# Computed transverse speed of sound, elastic constant C13 and density for crystals that contain oxygen

For 15 crystals that contain oxygen, the transverse speed of sound, elastic constant C13 and density have been calculated with MACE-MPA-0, using MACE. The results are collected in the table below. The present calculations do not address whether all of these crystals can be made. Certain of them exist only on paper.

```
crystal             transverse speed of sound (km/s)  C13 (GPa)  density (g/cm³)
MgTiAl2O6 (P4/mmm)                             5.433      111.4              3.9
VBO3 (R-3c)                                    4.359      118.0              3.9
MgCuO2 (R3m)                                   2.731       76.5              4.2
LaSc3O6 (R3)                                   3.721       81.0              4.7
Sc2GaInO6 (P-6m2)                              3.561      110.0              5.0
Zn3SiO5 (P4/nmm)                               3.190      115.5              5.1
AlGaCu2O4 (P-3m1)                              3.418       86.8              5.5
Sc2SnPbO6 (R-3)                                3.078       65.8              5.8
Ba2ZrRuO6 (P4/mmm)                             3.471      104.4              6.5
SrHfAl2O6 (P4/mmm)                             3.999      104.0              6.7
HfTiCd2O6 (R3)                                 2.420       57.7              6.9
Ga2InBiO6 (P-3m1)                              2.880      119.2              7.2
Ba3Au2O6 (I4/mmm)                              1.867       58.9              7.8
LiInPb2O6 (P-31m)                              2.595       65.3              7.8
TaPb2BiO6 (R-3)                                1.909       65.4              9.6
```

- The highest elastic constant C13 in the table belongs to Ga2InBiO6 (119.2 GPa), the lowest to HfTiCd2O6 (57.7 GPa).
- Crystals with a higher elastic constant C13 tend to have a higher transverse speed of sound as well, although the relation is not strict.
- This does not hold for Ga2InBiO6 and LaSc3O6. The elastic constant C13 is 119.2 GPa for Ga2InBiO6 and 81.0 GPa for LaSc3O6, while the transverse speed of sound is 2.880 km/s and 3.721 km/s, so the transverse speed of sound of Ga2InBiO6 is lower.
- An almost identical elastic constant C13, 118.0 GPa for VBO3 and 119.2 GPa for Ga2InBiO6, does not lead to a similar transverse speed of sound. The values are 4.359 km/s and 2.880 km/s.
- For the 3 entries that contain lead, the mean elastic constant C13 amounts to 65.5 GPa, as against 95.3 GPa for the remainder.